The following table gives the density of states near the Fermi level, distance to the site's neighbours, change in volume per atom and substitution energy for 11 point defects in crystals that contain lanthanum. The values are results of PBEsol calculations run in the unnamed plane-wave code.

| crystal | crystal structure | defect | DOS within 0.4 eV of the Fermi level (states/eV per atom) | mean distance to neighbours (Å) | change in volume (%) | substitution energy (eV) |
|---|---|---|---|---|---|---|
| LaRhSi | P2_13 | Ga-doped, cell of 24 atoms | 0.55 | 2.413 | 0.876 | 1.0 |
| La2BiO2 | I4/mmm | N-doped, cell of 25 atoms | 0.18 | 2.304 | 1.787 | 4.1 |
| La2CuO4 | I4/mmm | P-doped, cell of 35 atoms | 0.09 | 2.209 | 3.612 | 6.3 |
| LaAlNi4 | P-6m2 | Cd-doped, cell of 36 atoms | 0.69 | 2.535 | 1.193 | 1.5 |
| LaIrSi3 | I4mm | Pd-doped, cell of 25 atoms | 0.33 | 2.420 | 0.190 | 0.6 |
| La2GaIn | P4/mmm | Zn-doped, cell of 32 atoms | 0.73 | 3.227 | -0.061 | 0.5 |
| LaYZn5Pd5 | P3m1 | Al-doped, cell of 36 atoms | 0.43 | 2.658 | 0.312 | -0.2 |
| La2MgZn3Al4 | P-4m2 | Hg-doped, cell of 30 atoms | 0.36 | 2.658 | 0.972 | 0.2 |
| La6Bi3SbAs2 | C2/m | P-doped, cell of 36 atoms | 0.23 | 3.100 | -1.363 | -0.6 |
| LaPt2Si2 | Cmme | In-doped, cell of 30 atoms | 0.48 | 2.707 | 2.387 | 1.0 |
| La2Mg17 | R-3m | Lu-doped, cell of 38 atoms | 0.46 | 3.725 | -0.923 | 1.1 |

Among the entries, P-doped La2CuO4 has the largest change in volume per atom, at 3.612 %, and P-doped La6Bi3SbAs2 has the smallest change in volume per atom, at -1.363 %. The data suggest an inverse link between distance to the site's neighbours and change in volume per atom, in the sense that a smaller change in volume per atom is mostly found together with a larger distance to the site's neighbours. The trend does not hold for all pairs. The distance to the site's neighbours of In-doped LaPt2Si2 is larger than that of Ga-doped LaRhSi (2.707 Å against 2.413 Å), but its change in volume per atom is larger (2.387 % against 0.876 %). The crystals Al-doped LaYZn5Pd5 and In-doped LaPt2Si2 have nearly the same distance to the site's neighbours (2.658 Å and 2.707 Å) but clearly different values of change in volume per atom (0.312 % and 2.387 %). Defect energies here refer to neutral defects, with the pure elements as the source and sink of exchanged atoms.